Crystals of space group I4/mmm: density of states near the Fermi level and Fermi velocity

Calculations with PBEsol, performed in CP2K, provide the density of states near the Fermi level and Fermi velocity of the 10 crystals of space group I4/mmm gathered in the following table. Note that the mean atomic mass is determined by the composition, not by the calculations.

```
crystal  DOS within 0.2 eV of the Fermi level (states/eV per atom)  mean Fermi velocity (×10⁵ m/s)  mean atomic mass (u)
Al3Ag                                                        0.328                            13.4                  47.2
AlAg3                                                        0.292                            11.1                  87.6
Na3Hg                                                        0.428                             8.0                  67.4
NiSi2                                                        0.547                             6.2                  38.3
ScAg2                                                        0.399                             5.1                  86.9
TaGa3                                                        0.205                             3.8                  97.5
Ti2Ag                                                        0.722                             3.3                  67.9
Ti2Cd                                                        0.622                             2.9                  69.4
VNi3                                                         0.664                             2.7                  56.8
Ti2Zn                                                        1.076                             2.5                  53.7
```

A higher Fermi velocity generally goes along with a lower density of states near the Fermi level in this set. Among the departures from this tendency is Na3Hg. Its Fermi velocity of 8.0 ×10⁵ m/s exceeds the 3.8 ×10⁵ m/s of TaGa3, whereas its density of states near the Fermi level (0.428 states/eV per atom) is higher than the 0.205 states/eV per atom found for TaGa3. The 3 crystals that contain titanium have a mean Fermi velocity of 2.9 ×10⁵ m/s, compared with 7.2 ×10⁵ m/s for the rest. The highest Fermi velocity in the table belongs to Al3Ag (13.4 ×10⁵ m/s), and the lowest to Ti2Zn (2.5 ×10⁵ m/s).